Here we have 9 films that contain titanium, and for each one the density of states near the Fermi level, surface energy, work function and mean nearest-neighbour distance were calculated with r2SCAN+D3(BJ)-ATM, using the unnamed code.

\begin{tabular}{lrrrrrr}
\hline
crystal & crystal structure & film & DOS within 0.2 eV of the Fermi level (states/eV per atom) & surface energy (J/m²) & work function (eV) & mean nearest-neighbour distance (Å) \\
\hline
Ti3MoSi2C6(100) & C2 & 14.5 Å & 0.29 & 1.710 & 3.8 & 1.91 \\
TiGe2(100) & Fddd & 3.7 Å & 0.60 & 1.653 & 4.1 & 2.52 \\
HfTiN2(001) & Pmmn & 10.5 Å & 0.39 & 2.778 & 3.9 & 2.16 \\
TiIrO4(100) & Cmmm & 9.5 Å & 0.52 & 1.751 & 6.0 & 1.92 \\
TiAl2(100) & Cmmm & 3.9 Å & 0.67 & 2.059 & 4.2 & 2.76 \\
LaTiO3(100) & Pnma & 8.4 Å & 0.51 & 1.473 & 2.7 & 2.03 \\
Ti2CN(11-20) & R-3m & 4.5 Å & 0.37 & 3.883 & 3.8 & 2.08 \\
Ti4O5(100) & I4/m & 9.9 Å & 0.29 & 1.705 & 2.3 & 1.98 \\
TiAl2Ag(110) & P4/mmm & 8.1 Å & 0.62 & 1.682 & 4.3 & 2.76 \\
\hline
\end{tabular}

There is a tendency here: where the mean nearest-neighbour distance is larger, the density of states near the Fermi level is usually higher too. An exception is Ti2CN(11-20): its mean nearest-neighbour distance is larger than that of TiIrO4(100) (2.08 Å against 1.92 Å), yet its density of states near the Fermi level is lower (0.37 states/eV per atom against 0.52 states/eV per atom). The mean nearest-neighbour distance of Ti3MoSi2C6(100) is 1.91 Å and that of TiIrO4(100) is 1.92 Å, about the same. Their densities of states near the Fermi level, though, come out quite different: 0.29 states/eV per atom and 0.52 states/eV per atom.